### Comparing crystals of space group P6_3/mmc that contain fluorine by volume per atom and density

Using PBE in VASP 6.6.1, we calculated the volume per atom and density of 17 crystals of space group P6_3/mmc that contain fluorine, and the results are collected in the table below. The mean atomic mass needs no calculation of this kind, as it follows from the formula alone.

```
crystal	mean atomic mass (u)	volume per atom (Å³)	density (g/cm³)
Zn3F	54	15.9	5.63
La2OF2	66	19.1	5.75
As2F	56	16.2	5.76
V3F	43	13.3	5.34
KBF3	21	13.3	2.67
Sc3SiF	36	16.6	3.63
AlClF2	25	25.4	1.64
K2WF	70	19.5	6.00
Sc2SiF2	31	15.8	3.29
Sc2F3	29	14.4	3.40
DyMgF	69	21.6	5.27
SiF	24	13.6	2.88
Ta3F	140	17.1	13.65
SiF5	21	16.0	2.13
B3F2	14	9.2	2.55
Sn2F	85	21.8	6.51
BaNaF	60	27.2	3.65
```

Of all the crystals here, BaNaF has the largest volume per atom, at 27.2 Å³, and B3F2 the smallest volume per atom, at 9.2 Å³. On the whole, crystals with a larger volume per atom also have a higher mean atomic mass, though the rule is not strict. One pair that breaks the pattern is AlClF2 and As2F. Although AlClF2 has a larger volume per atom (25.4 Å³, compared with 16.2 Å³ for As2F), its mean atomic mass is lower (25 u, compared with 56 u).